Table lists 8 crystals of two elements with maximum atomic spin moment, shear modulus, Debye temperature and formation energy, calculated with PBEsol in the unnamed plane-wave code.

| crystal | max. spin moment of an atom (μB) | shear modulus (GPa) | elastic Debye temperature (K) | formation energy (eV/atom) |
|---|---|---|---|---|
| Ti3Ni2 (P-3m1) | 0.5 | 33.0 | 326 | −0.14 |
| Co4W (I4/m) | 0.9 | 125.0 | 471 | 0.00 |
| Mn5B2 (C2/c) | 1.0 | 113.9 | 613 | −0.33 |
| Ti3Ag5 (Amm2) | 1.0 | 37.0 | 273 | 0.08 |
| CoCu3 (Cu3Au type) | 1.4 | 60.3 | 382 | 0.19 |
| Fe2N3 (P-3m1) | 2.0 | 137.8 | 770 | 0.08 |
| CoPt7 (Fm-3m) | 2.1 | 89.5 | 288 | −0.02 |
| Fe5B2 (C2/c) | 2.1 | 112.4 | 604 | −0.27 |

Where the shear modulus is higher, the Debye temperature is mostly higher too. Co4W and Mn5B2 go against the trend. Shear modulus: 125.0 GPa and 113.9 GPa. Debye temperature: 471 K and 613 K, so the Debye temperature of Co4W is lower. The highest Debye temperature belongs to Fe2N3 (770 K) and the lowest to Ti3Ag5 (273 K).